# Table of calculated Fermi velocity and density of states near the Fermi level for crystals of two elements

For 16 crystals of two elements, the Fermi velocity and density of states near the Fermi level were calculated with vdW-DF2 using SIESTA. The results are collected in the following table. The crystal structures used in these calculations had previously been relaxed with PBE. The mean atomic mass listed in the table is not a result of the calculations but follows directly from the chemical formula.

```
crystal           mean Fermi velocity (×10⁵ m/s)  DOS within 0.2 eV of the Fermi level (states/eV per atom)  mean atomic mass (u)
NaTl (CsCl type)                             9.3                                                       0.55                113.69
ZnNi (P4/mmm)                                7.6                                                       0.30                 62.04
FeMo2 (Fmmm)                                 5.3                                                       0.71                 82.58
FePt (P4/mmm)                                5.2                                                       0.65                125.46
CoRu (R-3m)                                  4.1                                                       1.38                 80.00
FeRu (R-3m)                                  4.1                                                       1.16                 78.46
CoIr (R-3m)                                  4.0                                                       1.40                125.58
FeRu (Cmmm)                                  3.7                                                       1.27                 78.46
CoPd (P-3m1)                                 3.7                                                       0.85                 82.68
CoAg (R-3m)                                  3.6                                                       0.96                 83.40
CoRh (R-3m)                                  3.6                                                       1.48                 80.92
FeRu (CsCl type)                             3.5                                                       1.51                 78.46
CoPd (R-3m)                                  3.5                                                       1.13                 82.68
TiCo (CsCl type)                             3.4                                                       0.93                 53.40
PdPt (P-3m1)                                 2.7                                                       2.03                150.75
LaY (P3m1)                                   2.3                                                       1.54                113.91
```

A higher Fermi velocity mostly goes together with a lower density of states near the Fermi level in this table. One departure from the trend concerns CoIr and TiCo. With a Fermi velocity of 4.0 ×10⁵ m/s, CoIr lies above TiCo at 3.4 ×10⁵ m/s, but its density of states near the Fermi level, 1.40 states/eV per atom, is higher than that of TiCo, 0.93 states/eV per atom. Another exception is found for CoRu and CoAg. Although CoRu has the higher Fermi velocity, at 4.1 ×10⁵ m/s against 3.6 ×10⁵ m/s, its density of states near the Fermi level of 1.38 states/eV per atom is higher than the 0.96 states/eV per atom obtained for CoAg. At the two ends of the range in density of states near the Fermi level are ZnNi, with 0.30 states/eV per atom, and PdPt, with 2.03 states/eV per atom.